Consider the following 8 crystals of two elements. Their band gap and volume per atom were calculated using VASP at the RPBE+D3(BJ) level, and the results are given in the table. The mean atomic mass is simply worked out from the formula, and so stands apart from the calculated values.

| crystal | structure | band gap (eV) | mean atomic mass (u) | volume per atom (Å³) |
|---|---|---|---|---|
| Ga4S | Pm-3m | 0.0 | 62.2 | 23.0 |
| HgTe | zinc blende | 0.0 | 164.1 | 31.4 |
| HfC | rock salt | 0.0 | 95.3 | 11.2 |
| CdTe | zinc blende | 1.2 | 120.0 | 31.0 |
| AlAs | zinc blende | 1.6 | 51.0 | 20.9 |
| CuI | zinc blende | 1.8 | 95.2 | 23.6 |
| ZnS | zinc blende | 2.6 | 48.7 | 18.2 |
| BN | R3m | 4.2 | 12.4 | 8.2 |

Crystals with a higher mean atomic mass tend, on the whole, to have a larger volume per atom as well. Compare HfC with Ga4S. The mean atomic mass of HfC is higher (95.3 u against 62.2 u), while its volume per atom is smaller (11.2 Å³ against 23.0 Å³).

Compare HfC and CuI. Their mean atomic masses are nearly equal (95.3 u and 95.2 u), whereas the volume per atom is 11.2 Å³ for the one and 23.6 Å³ for the other. Looking down the volume per atom column, the values run from 8.2 Å³ for BN up to 31.4 Å³ for HgTe.